**Fermi velocities of crystals of two elements**

Calculations with WC in FLEUR give the Fermi velocities of 7 crystals of two elements, collected in the table below. The structures themselves come from an earlier relaxation with PBEsol. The column for mean atomic mass is the exception here: it is read off the formula, not computed.

```
crystal  structure  mean atomic mass (u)  mean Fermi velocity (×10⁵ m/s)
PbBi     rock salt                   208                            13.1
ZnTe     rock salt                    96                             6.7
NbMo          R-3m                    94                             6.1
WP          I4_1md                   107                             4.8
CaGe          Cmcm                    56                             4.3
NbAl3       I4/mmm                    43                             2.9
Ni3Pt         R-3m                    93                             2.7
```

Where the Fermi velocity is higher, the mean atomic mass is mostly higher too. The tendency has exceptions, among them ZnTe and WP. Although the Fermi velocity of ZnTe is higher, at 6.7 ×10⁵ m/s against 4.8 ×10⁵ m/s, its mean atomic mass is lower: 96 u against 107 u. PbBi tops the list for Fermi velocity with 13.1 ×10⁵ m/s, while Ni3Pt comes last with 2.7 ×10⁵ m/s.